**Crystals of two elements: Young's modulus and Poisson's ratio**

The table below lists 12 crystals of two elements with their Young's modulus and Poisson's ratio, all calculated with PET-OMat-S in UPET.

| crystal | Young's modulus (GPa) | Poisson's ratio |
|---|---|---|
| MnFe3 (Cmmm) | 208 | 0.2853 |
| Co3Ag (P-6m2) | 149 | 0.3359 |
| NaIn3 (Fm-3m) | 12 | 0.4393 |
| Ti3Zn (Pmm2) | 62 | 0.3967 |
| Al2O3 (R-3c) | 368 | 0.2358 |
| MnAs4 (P-1) | 146 | 0.2306 |
| Nb4Sn3 (I4/mmm) | 162 | 0.2956 |
| AlCo3 (Cu3Au type) | 120 | 0.3836 |
| NbW4 (C2/m) | 296 | 0.3166 |
| Ge3C5 (P-43m) | 426 | 0.1479 |
| Pt2Bi3 (P6_3/mmc) | 56 | 0.3961 |
| SiSn (wurtzite) | 85 | 0.2299 |

Crystals with a higher Poisson's ratio mostly have a lower Young's modulus, although this is a tendency rather than a strict rule. Compare NbW4 with SiSn. Although the Poisson's ratio of NbW4 (0.3166) is higher than that of SiSn (0.2299), the Young's modulus of NbW4 (296 GPa) is higher than that of SiSn (85 GPa). NaIn3 has the highest Poisson's ratio of the table, 0.4393. At the other end is Ge3C5, with 0.1479.